Table of minimum optical phonon frequency and shear modulus, calculated with PET-OMAD-S in UPET 0.3.1, covering 14 crystals that contain nitrogen.

```
crystal      structure  min. optical phonon at Γ (cm⁻¹)  shear modulus (GPa)
Al3Ga5As5N3       P3m1                            33.01                   37
Ga7As3N4           R3m                            39.29                   42
InAg2IN2         I-4m2                            53.87                   25
MgSnC2N4          C2/m                            74.76                   28
TaW2N3           P-6m2                            82.16                  144
Zr3Hf3N4          C2/m                            93.78                  100
TiMo2N          P4/nmm                           104.96                  113
Ti3Nb2N5        I4/mmm                           106.88                  150
Hf3CN2            P2/m                           108.83                  168
TaMo3N4           C2/m                           117.16                  204
TaN             I4_1md                           136.30                  194
Sc2Al3Ga2N7         Cm                           145.01                  150
TiMoN           Pmn2_1                           157.48                  121
YSc4N5            C2/m                           179.34                  149
```

TaMo3N4 has the highest shear modulus, at 204 GPa. InAg2IN2 has the lowest, at 25 GPa. Most crystals with a higher shear modulus have a higher minimum optical phonon frequency too, but the trend is not strict. Against the trend, Hf3CN2 has a minimum optical phonon frequency of 108.83 cm⁻¹, lower than the 157.48 cm⁻¹ of TiMoN, even though its shear modulus of 168 GPa is higher than the 121 GPa of TiMoN. TaMo3N4 and YSc4N5 likewise break the pattern. Although the shear modulus of TaMo3N4 is higher (204 GPa against 149 GPa), its minimum optical phonon frequency is lower (117.16 cm⁻¹ against 179.34 cm⁻¹). For Ti3Nb2N5 and YSc4N5 the shear modulus is almost equal (150 GPa, 149 GPa), while the minimum optical phonon frequency is 106.88 cm⁻¹ for the first and 179.34 cm⁻¹ for the second. Averaged over the 3 crystals that contain tantalum, the shear modulus is 181 GPa. The remaining crystals average 98 GPa.